Listed here are the density, maximum zone-centre phonon frequency without LO shift and band gap of 11 crystals that contain selenium. All values were obtained from HSE06 calculations run in the unnamed code.

```
crystal	structure	density (g/cm³)	max. phonon at Γ, no LO shift (cm⁻¹)	band gap (eV)
Nb4Se3S	P-6m2	7.8	380.9	0.0
AlCuSe2	I-42d	4.7	370.2	2.3
AlAuSe2	I-42d	6.5	353.3	1.1
Ga2TeSeS	Cc	4.5	355.3	2.8
Ga2Cu2Se3S	C2	5.2	335.0	1.5
HfSe	WC type	11.1	220.9	0.0
WMoSe6	P4/n	5.0	405.2	1.3
VSe	WC type	7.3	324.0	0.0
Al2CuAsSe2	I-4m2	4.4	410.1	1.8
P2SeO2	I4/mmm	4.7	506.8	0.0
IrSe2	rutile	9.5	288.6	0.0
```

Averaged over the 3 crystals that contain copper, the band gap comes to 1.9 eV, while the other crystals give a mean of 0.7 eV. Where a crystal has a larger band gap than another, its density is in most cases lower. A counterexample is given by AlAuSe2 and P2SeO2. Although AlAuSe2 has the larger band gap (1.1 eV against 0.0 eV), a higher density is obtained for it (6.5 g/cm³ against 4.7 g/cm³).